The table lists band gap and volume per atom for 10 crystals that contain sulfur, calculated at the PBE+D3 level with GPAW 26.7.0. The column of mean atomic mass follows directly from each formula. As is usual for PBE+D3, the calculated band gaps are likely smaller than measured values.

\begin{tabular}{lrrrr}
\hline
crystal & structure & mean atomic mass (u) & band gap (eV) & volume per atom (Å³) \\
\hline
CeS & rock salt & 86.1 & 0.0 & 22.46 \\
HgS & zinc blende & 116.3 & 0.0 & 25.89 \\
ZnHgS2 & P-4m2 & 82.5 & 0.6 & 22.45 \\
CdS & NiAs type & 72.2 & 0.7 & 20.43 \\
SnSeS & P3m1 & 76.6 & 0.9 & 24.85 \\
CdS & zinc blende & 72.2 & 1.1 & 24.97 \\
SnS2 & CdI2 type & 60.9 & 1.4 & 23.26 \\
GaS & P6\_3/mmc & 50.9 & 1.5 & 22.17 \\
SnS2 & I-42d & 60.9 & 1.7 & 27.46 \\
ZnS & P6\_3mc & 48.7 & 2.2 & 19.46 \\
\hline
\end{tabular}

Where the band gap is larger, the mean atomic mass is usually lower. An exception is SnSeS: its band gap is larger than that of CdS (NiAs type) (0.9 eV against 0.7 eV), yet its mean atomic mass is higher (76.6 u against 72.2 u).